**Overview of gap between filled and empty levels, maximum atomic spin moment and distance to the site's neighbours in point defects in crystals that contain gold**

For 7 point defects in crystals that contain gold, the table gives the gap between filled and empty levels, maximum atomic spin moment and distance to the site's neighbours calculated with PBE in VASP.

| crystal | crystal structure | defect | gap between filled and empty levels (eV) | max. spin moment of an atom (μB) | mean distance to neighbours (Å) |
|---|---|---|---|---|---|
| Au2O3 | Fdd2 | 8.33% N | 0.872 | 0.583 | 1.961 |
| NaAuF4 | I4/mcm | Sn-doped, cell of 24 atoms | 0.694 | 0.579 | 1.999 |
| KAuF4 | I4/mcm | O-doped, cell of 24 atoms | 0.474 | 0.636 | 1.887 |
| Cs2Au2Br3Cl3 | Fmm2 | Te-doped, cell of 30 atoms | 0.227 | 0.310 | 2.665 |
| CsAuCl3 | I4/mmm | Zn-doped, cell of 30 atoms | 0.153 | 0.393 | 2.426 |
| YAuO2 | P6_3/mmc | F-doped, −1.5% biaxial strain in the (0001) plane, cell of 32 atoms | 0.020 | 0.322 | 2.330 |
| KAuCl4 | P2_1/c | Pt-doped, cell of 24 atoms | 0.000 | 0.479 | 2.284 |

With 0.636 μB, O-doped KAuF4 has the largest maximum atomic spin moment listed, while Te-doped Cs2Au2Br3Cl3 has the smallest at 0.310 μB. As a rule, a larger distance to the site's neighbours goes with a smaller maximum atomic spin moment in this table, though not in every case.

Zn-doped CsAuCl3 and F-doped YAuO2 go against this tendency. The distance to the site's neighbours of Zn-doped CsAuCl3 is larger (2.426 Å against 2.330 Å), but its maximum atomic spin moment is larger (0.393 μB against 0.322 μB). Averaged over the 3 crystals that contain chlorine, the maximum atomic spin moment is 0.394 μB. For the rest it is 0.530 μB.